Bulk modulus and shear modulus for a set of crystals that contain carbon

For 8 crystals that contain carbon, the bulk modulus and shear modulus were calculated with PET-OMat-S using UPET. The results are given in the table.

```
crystal   structure  bulk modulus (GPa)  shear modulus (GPa)
Pd4C          Pm-3m                 174                41.47
Si3SnC2          Cm                 121                83.59
Cr3CN2         Immm                 175               102.72
Fe3GeC        Pm-3m                 208               113.21
Hf2NbCN2       Imm2                 253               146.04
Hf6C5          C2/m                 204               150.64
TiNb2CN2       Amm2                 265               165.88
Si4GeC5         R3m                 199               174.61
```

For most pairs of crystals in the table, the one with the higher bulk modulus also has the higher shear modulus. Although the bulk modulus of Hf2NbCN2 (253 GPa) is higher than that of Si4GeC5 (199 GPa), the shear modulus of Hf2NbCN2 (146.04 GPa) is lower than that of Si4GeC5 (174.61 GPa). The bulk modulus is almost equal for Pd4C and Cr3CN2, at 174 GPa and 175 GPa. The shear modulus, in contrast, is 41.47 GPa for Pd4C and 102.72 GPa for Cr3CN2. Si4GeC5 has the highest shear modulus of all entries, 174.61 GPa, while Pd4C has the lowest shear modulus, 41.47 GPa.